Crystals that contain nitrogen: volume per atom and band gap

The table lists the volume per atom and band gap of 9 crystals that contain nitrogen, calculated with revPBE+D3(BJ) in SIESTA.

| crystal | volume per atom (Å³) | band gap (eV) |
|---|---|---|
| La2SnS2N2 (P-6m2) | 20.499 | 0.00 |
| ZnSnN2 (P3m1) | 13.843 | 0.00 |
| AlIn2N3 (Cmc2_1) | 13.771 | 1.10 |
| ZnSnN2 (Pna2_1) | 13.728 | 0.34 |
| ZnGeN2 (Pna2_1) | 11.541 | 1.96 |
| ZnSiN2 (P3m1) | 10.385 | 0.93 |
| ZnSiN2 (Pna2_1) | 10.252 | 3.72 |
| H4NF (P6_3mc) | 10.215 | 6.49 |
| Li2PNO2 (Cmc2_1) | 9.410 | 6.04 |

In the series ZnSiN2 (Pna2_1) 3.72 eV, ZnGeN2 1.96 eV, ZnSnN2 (Pna2_1) 0.34 eV, one element moves down its group and the band gap falls at each step. The volume per atom mostly falls as the band gap rises: a larger band gap tends to mean a smaller volume per atom.

One exception is AlIn2N3. Its band gap is larger than that of ZnSnN2 (Pna2_1), 1.10 eV against 0.34 eV, but its volume per atom is larger, 13.771 Å³ against 13.728 Å³. The 3 crystals that contain tin have a mean band gap of 0.11 eV, the others one of 3.37 eV.

Band gaps from revPBE+D3(BJ) usually lie below experiment.